# Calculated mean nearest-neighbour distance, density and formation energy for crystals of space group P-6

Calculated values of mean nearest-neighbour distance, density and formation energy for 8 crystals of space group P-6 follow. Method: r2SCAN+rVV10, program: VASP. The mean atomic mass is derived from the composition alone, not from the calculations.

| crystal | mean atomic mass (u) | mean nearest-neighbour distance (Å) | density (g/cm³) | formation energy (eV/atom) |
|---|---|---|---|---|
| Y3Al3NiPd2 | 68.80 | 2.7238 | 5.962 | -0.798 |
| Y3Al3Ni2Pd | 63.50 | 2.6890 | 5.703 | -0.720 |
| Ta2VP3 | 84.29 | 2.4098 | 8.314 | -0.373 |
| Ta2VC3 | 74.81 | 2.1093 | 11.148 | -0.116 |
| TaVC2 | 63.98 | 2.0620 | 9.762 | -0.095 |
| Ta2VN3 | 75.81 | 2.0506 | 11.808 | -1.336 |
| Ta3V2CrC6 | 64.07 | 2.0332 | 9.824 | -0.035 |
| TaCrC2 | 64.24 | 2.0166 | 10.140 | 0.159 |

Of all entries, Y3Al3NiPd2 reaches the largest mean nearest-neighbour distance (2.7238 Å), while TaCrC2 has the smallest (2.0166 Å). A larger mean nearest-neighbour distance tends to go with a lower density in this set. Counterexample: Ta2VC3, mean nearest-neighbour distance 2.1093 Å, density 11.148 g/cm³, against Ta3V2CrC6, mean nearest-neighbour distance 2.0332 Å, density 9.824 g/cm³. The mean nearest-neighbour distance is larger for Ta2VC3, the density higher.